Computed density, mean nearest-neighbour distance and effective electron mass for crystals that contain oxygen

Using PBEsol in GPAW, we calculated the density, mean nearest-neighbour distance and effective electron mass of 7 crystals that contain oxygen, and the results are listed below. The mean atomic mass is not a calculated result. It follows directly from the formula.

```
crystal    structure  density (g/cm³)  mean atomic mass (u)  mean nearest-neighbour distance (Å)  electron mass (mₑ)
Ca3BiPO8         R3m             4.59                    38                               1.8730               0.297
TiGe3O8         P2/m             5.60                    33                               1.9030               0.445
CaTiO3          P4mm             3.87                    27                               1.9763               0.625
BaTeO4        I4_1/a             5.44                    55                               1.9776               0.482
TiTeO4          Cmmm             5.48                    40                               2.0018               0.380
HfCd2SnO6         Cm             7.59                    62                               2.0587               0.269
BaSrTi2O6         Pm             5.63                    42                               2.0719               0.630
```

Crystals with a larger mean nearest-neighbour distance tend to have a higher density as well, though there are exceptions. Counterexample: BaTeO4, mean nearest-neighbour distance 1.9776 Å, density 5.44 g/cm³, against TiGe3O8, mean nearest-neighbour distance 1.9030 Å, density 5.60 g/cm³. The mean nearest-neighbour distance is larger for BaTeO4, the density lower. The mean nearest-neighbour distance of CaTiO3 is 1.9763 Å, almost the same as the 1.9776 Å of BaTeO4. Their density values are clearly apart, though, at 3.87 g/cm³ and 5.44 g/cm³. For density, the extremes are HfCd2SnO6 (7.59 g/cm³), with the highest value, and CaTiO3 (3.87 g/cm³), with the lowest value.